Below are 10 crystals of three elements. For each one, the table gives density, elastic constant C12, elastic constant C44 and elastic constant C11. The values come from PET-MAD-S 1.6+D3(BJ) calculations in UPET 0.3.1.

```
crystal           structure  density (g/cm³)  C12 (GPa)  C44 (GPa)  C11 (GPa)
TaRuAs         half-Heusler            11.50     161.15       81.6      277.1
Zn3Te2Se              I-4m2             5.64      23.05       36.2       93.8
Zn3HgS4                P3m1             5.25      54.37       20.7      104.2
AlGa2Sb3              I-4m2             5.14      21.18       35.9       93.7
Al3Ga5Te8              P3m1             4.93      19.97        9.2       75.4
CaHfS3                  R32             4.53      59.45       40.4      112.3
TiAsCl                 P3m1             4.25      29.30       17.3      111.2
CaTiO3     cubic perovskite             3.99     102.01      105.0      373.8
LiGaS2                I-42d             2.98      32.58       36.4       69.0
Mg2SeS                P-4m2             2.75      28.54       27.7       86.0
```

CaTiO3 has the highest elastic constant C11, at 373.8 GPa. LiGaS2 has the lowest, at 69.0 GPa. Elastic constant C11 and elastic constant C12 tend to go together. Where the elastic constant C11 is higher, the elastic constant C12 is usually higher too. Compare Zn3Te2Se with LiGaS2. Zn3Te2Se has the higher elastic constant C11: 93.8 GPa against 69.0 GPa. Its elastic constant C12 is lower, though: 23.05 GPa against 32.58 GPa.